Data brief on crystals of space group P-6m2: density and volume per atom

This brief covers 9 crystals of space group P-6m2. The density and volume per atom in the table come from my PBE calculations in Quantum ESPRESSO.

| crystal | density (g/cm³) | volume per atom (Å³) |
|---|---|---|
| Ca5ZnO6 | 3.14 | 16.0 |
| TiMoSiGe | 6.51 | 15.6 |
| Ti2BrN | 5.71 | 13.8 |
| MgNi4Si | 6.78 | 11.7 |
| Sr2Ag2BiAs | 6.59 | 28.3 |
| Pt7Si4 | 14.02 | 15.9 |
| Ni2CuRu | 9.74 | 12.0 |
| In3Pd8Sb | 10.55 | 17.3 |
| CdAu2Ru2Ge | 13.16 | 16.4 |

In this table, the volume per atom and the density show no clear relation. Density equals the mean atomic mass divided by the volume per atom. With mass in u and volume in Å³, multiplying by 1.6605 gives g/cm³. TiMoSiGe and Pt7Si4 have nearly the same volume per atom (15.6 Å³ and 15.9 Å³), but clearly different densities: 6.51 g/cm³ and 14.02 g/cm³. The largest volume per atom in the table belongs to Sr2Ag2BiAs, at 28.3 Å³, and the smallest to MgNi4Si, at 11.7 Å³.

Caveat: calculations of this kind say nothing about whether all of these crystals can be made, and some have only been described on paper.